For 11 crystals that contain vanadium, we calculated the net spin moment per atom and band gap with HSE06, using VASP. The results are collected in the table below. The geometries were taken from a preceding relaxation with PBE.

```
crystal           structure  net moment per atom (μB)  band gap (eV)
HfVO4                 P-4m2                      0.17          1.257
NaVP2S7                  C2                      0.18          2.390
BaVO3      cubic perovskite                      0.20          0.000
HfV2MoSe8              Cmmm                      0.33          0.000
VCrO4                  Cmmm                      0.50          0.000
VCrO4                  Imma                      0.50          2.981
V2MnO6                 C2/m                      0.56          2.145
Li2V3MnO8               R3m                      0.57          1.738
V3MnAg2O8               R3m                      0.57          1.883
VF2                  rutile                      1.00          3.101
VCrTe3                  R-3                      1.01          0.000
```

No systematic connection between the net spin moment per atom and the band gap is apparent in these results. With almost equal net spin moments per atom (1.00 μB for VF2, 1.01 μB for VCrTe3), the two crystals still differ distinctly in band gap: 3.101 eV against 0.000 eV. The calculations say nothing about whether all of these crystals can be made, and several of them exist so far only on paper.